For 11 crystals of two elements, the volume per atom and density were calculated with PBE0 using the unnamed code. The results are tabulated below. Mean atomic masses were taken from the chemical formulas, not from the calculations.

| crystal | volume per atom (Å³) | density (g/cm³) | mean atomic mass (u) |
|---|---|---|---|
| LiBr (rock salt) | 20.56 | 3.51 | 43 |
| SrTe (rock salt) | 37.69 | 4.74 | 108 |
| ZnS (zinc blende) | 19.90 | 4.07 | 49 |
| HgS (zinc blende) | 26.00 | 7.43 | 116 |
| CdS (zinc blende) | 25.49 | 4.71 | 72 |
| BN (P6_3/mmc) | 8.97 | 2.30 | 12 |
| GaAs (zinc blende) | 22.95 | 5.23 | 72 |
| BeTe (rock salt) | 19.08 | 5.95 | 68 |
| KI (rock salt) | 45.85 | 3.01 | 83 |
| LiCl (rock salt) | 16.69 | 2.11 | 21 |
| GeS2 (P4_2/nmc) | 23.07 | 3.28 | 46 |

Across the table, the volume per atom ranged from 8.97 Å³ for BN to 45.85 Å³ for KI. A larger volume per atom tended to go with a higher mean atomic mass. Against this, LiBr had a larger volume per atom than BeTe (20.56 Å³ and 19.08 Å³), while its mean atomic mass was lower (43 u and 68 u). KI and HgS formed a further exception. KI had the larger volume per atom (45.85 Å³ against 26.00 Å³), yet its mean atomic mass was lower (83 u against 116 u). Down one group of the periodic table, the volume per atom rose steadily: ZnS 19.90 Å³, CdS 25.49 Å³, HgS 26.00 Å³.